Table of bulk modulus and Debye temperature for crystals of space group Cm

Calculations with rigid-ion Morse in LAMMPS 22 Jul 2025 were carried out for 8 crystals of space group Cm, and the resulting bulk modulus and Debye temperature are collected in the table.

\begin{tabular}{lrr}
\hline
crystal & bulk modulus (GPa) & elastic Debye temperature (K) \\
\hline
Mg2TiSn3O10 & 153.03 & 541.05 \\
MgZnSi2GeO8 & 139.91 & 672.63 \\
Mg2Zn3O5 & 138.73 & 406.82 \\
MgGeO3 & 138.29 & 547.12 \\
Mg2SiGeO6 & 133.17 & 649.93 \\
ZnCoO2 & 132.95 & 374.03 \\
MgZnGeO4 & 106.02 & 355.85 \\
Ba2Sr2CaO5 & 70.67 & 337.16 \\
\hline
\end{tabular}

Where a crystal has a higher Debye temperature than another, its bulk modulus is in most cases higher as well. A counterexample is given by Mg2SiGeO6 and Mg2TiSn3O10. Although Mg2SiGeO6 has the higher Debye temperature (649.93 K against 541.05 K), a lower bulk modulus is obtained for it (133.17 GPa against 153.03 GPa).